### Computed band gap and electron affinity of selected films that contain oxygen

8 films that contain oxygen are listed below with their band gap and electron affinity. All values were calculated with r2SCAN in VASP 6.6.1. All structures had been relaxed with PBEsol prior to the calculations.

```
crystal         crystal structure                   film  band gap (eV)  electron affinity (eV)
Li2CdSiO4(100)               C2/m                  9.6 Å            2.5                   0.571
Lu2O3(0001)                 P-3m1                 11.3 Å            4.7                   2.254
Hf2WO6(010)                     –  8 Å, W at the surface            2.0                   3.738
MgZn3O4(11-20)               P3m1                  6.5 Å            2.2                   3.860
CdO(110)              zinc blende                  5.4 Å            1.0                   4.633
ZrHfO4(010)                    Pc                 15.1 Å            4.0                   3.415
Al2O3(010)                   Pbcn                  9.6 Å            3.2                   3.490
In2O3(001)                   C2/c                  7.9 Å            1.9                   4.733
```

In2O3(001) has the largest electron affinity in the table (4.733 eV), and Li2CdSiO4(100) has the smallest electron affinity (0.571 eV). In most cases, the electron affinity is smaller where the band gap is larger. ZrHfO4(010) has a larger band gap than Li2CdSiO4(100) (4.0 eV against 2.5 eV). Its electron affinity is nevertheless larger: 3.415 eV against 0.571 eV.